Distance to the site's neighbours and change in volume per atom of point defects in crystals that contain indium

Each row of the table is one of 12 point defects in crystals that contain indium, and the columns give its distance to the site's neighbours and change in volume per atom. The numbers were calculated in GPAW with PBEsol.

| crystal | crystal structure | defect | mean distance to neighbours (Å) | change in volume (%) |
|---|---|---|---|---|
| Al3InAs4 | Cm | 16.7% Zn | 2.4458 | -0.60 |
| Ga5InSb4As2 | P3m1 | S-doped, cell of 36 atoms | 2.5590 | 0.29 |
| In3AsP2 | P-3m1 | C-doped, cell of 24 atoms | 2.4585 | -2.62 |
| AlInP2 | P3m1 | Hg-doped, cell of 36 atoms | 2.5385 | 0.85 |
| AlGaInSb3 | Imm2 | 16.7% Ge | 2.5524 | -3.44 |
| InCuF4 | C2/m | Sn-doped, cell of 30 atoms | 2.3544 | -0.67 |
| Al3Ga2InAs6 | Pm | Pb-doped, cell of 24 atoms | 2.7428 | 3.31 |
| GaIn4As5 | R3m | Te-doped, cell of 40 atoms | 2.8014 | 1.82 |
| In6SbAs2P3 | P3m1 | Te-doped, cell of 36 atoms | 2.8696 | 2.02 |
| GaInSbAs | Pmm2 | 12.5% Zn, −2.4% biaxial strain in the (100) plane | 2.5206 | -0.40 |
| AlIn2SbAs2 | P3m1 | 25% Mg, −1.6% biaxial strain in the (0001) plane | 2.6570 | 1.11 |
| Al2InAsP2 | P3m1 | Pb-doped, cell of 24 atoms | 2.6645 | 1.65 |

As a rule, the change in volume per atom is larger where the distance to the site's neighbours is larger. This is a tendency, not a strict law. Compare AlGaInSb3 with 16.7% Ge with Al3InAs4 with 16.7% Zn. Although AlGaInSb3 with 16.7% Ge has the larger distance to the site's neighbours (2.5524 Å, against 2.4458 Å), its change in volume per atom of -3.44 % is smaller than the -0.60 % of Al3InAs4 with 16.7% Zn.